Minimum direct gap, ionisation energy, surface energy and electron affinity of films with (11-20) faces

Calculated minimum direct gap, ionisation energy, surface energy and electron affinity are given for 11 films with (11-20) faces. The calculations were done with optB88-vdW in CP2K.

| crystal | crystal structure | film | minimum direct gap (eV) | ionisation energy (eV) | surface energy (J/m²) | electron affinity (eV) |
|---|---|---|---|---|---|---|
| ZnSiN2(11-20) | P3m1 | 6.1 Å | 1.3 | 5.61 | 1.231 | 4.358 |
| CdTe(11-20) | wurtzite | 13.8 Å | 1.3 | 5.48 | 0.295 | 4.225 |
| ZnCdTeSe(11-20) | R3m | 6.4 Å | 1.5 | 5.54 | 0.420 | 4.081 |
| Si2GeC(11-20) | P6_3mc | 6.9 Å | 0.5 | 4.49 | 0.442 | 3.988 |
| InAlSb2(11-20) | P3m1 | 8.9 Å | 1.2 | 4.97 | 0.466 | 3.936 |
| AlInSbN(11-20) | P3m1 | 3.9 Å | 1.4 | 5.18 | 0.300 | 3.801 |
| SnPbSe2(11-20) | R-3m | 4.3 Å | 1.4 | 4.84 | 0.309 | 3.526 |
| Hf2CN4(11-20) | P-3m1 | 3.5 Å | 1.7 | 5.16 | 1.431 | 3.514 |
| AlGaAsN(11-20) | P3m1 | 3.6 Å | 2.1 | 5.64 | 0.269 | 3.508 |
| RbLaS2(11-20) | R-3m | 8.5 Å | 2.4 | 4.41 | 0.766 | 2.037 |
| Li2ClF(11-20) | P3m1 | 7.1 Å | 5.5 | 7.41 | 0.212 | 1.927 |

The minimum direct gap and the electron affinity tend to move in opposite directions. A larger minimum direct gap is mostly found with a smaller electron affinity. Against this tendency, the electron affinity of ZnSiN2(11-20) (4.358 eV) is larger than that of Si2GeC(11-20) (3.988 eV), although ZnSiN2(11-20) has a larger minimum direct gap (1.3 eV against 0.5 eV). The minimum direct gap ranges from 0.5 eV for Si2GeC(11-20) to 5.5 eV for Li2ClF(11-20).